Calculated formation energy, volume per atom, maximum zone-centre phonon frequency without LO shift and density for crystals of three elements

The table lists formation energy, volume per atom, maximum zone-centre phonon frequency without LO shift and density for 11 crystals of three elements, calculated with SevenNet-0 in SevenNet.

```
crystal    structure  formation energy (eV/atom)  volume per atom (Å³)  max. phonon at Γ, no LO shift (cm⁻¹)  density (g/cm³)
In5BN6          P3m1                        0.15                  14.6                                1143.0            6.355
AlAuO3          C2/c                       -1.35                  11.6                                 654.0            7.798
GaInO3           R-3                       -1.70                  11.6                                 608.4            6.660
ZrNbO4         P-4m2                       -2.81                  11.4                                 534.6            6.020
Zn3GeO4         P3m1                       -1.29                  13.3                                 521.1            5.189
LaGdO3          P3m1                       -3.46                  15.6                                 447.4            7.350
Si4Ge5Sn       I-4m2                        0.01                  23.2                                 337.9            4.258
YMnAs2        P4/nmm                       -0.83                  19.0                                 227.9            6.411
In4Ni5Cu3       P3m1                       -0.03                  14.3                                 188.3            9.160
ZnNiTe2        P-3m1                       -0.19                  20.8                                 175.7            7.585
ZnPb2Te3       P-3m1                       -0.35                  31.2                                 120.9            7.647
```

Of all entries, ZnPb2Te3 has the largest volume per atom, 31.2 Å³, and ZrNbO4 the smallest, 11.4 Å³. Maximum zone-centre phonon frequency without LO shift and volume per atom tend to move in opposite directions in this table. Compare In5BN6 (maximum zone-centre phonon frequency without LO shift 1143.0 cm⁻¹, volume per atom 14.6 Å³) with ZrNbO4 (maximum zone-centre phonon frequency without LO shift 534.6 cm⁻¹, volume per atom 11.4 Å³). Here the crystal with the higher maximum zone-centre phonon frequency without LO shift has the larger volume per atom. Mean volume per atom: 12.7 Å³ for the 5 crystals that contain oxygen, 20.5 Å³ for the remaining crystals.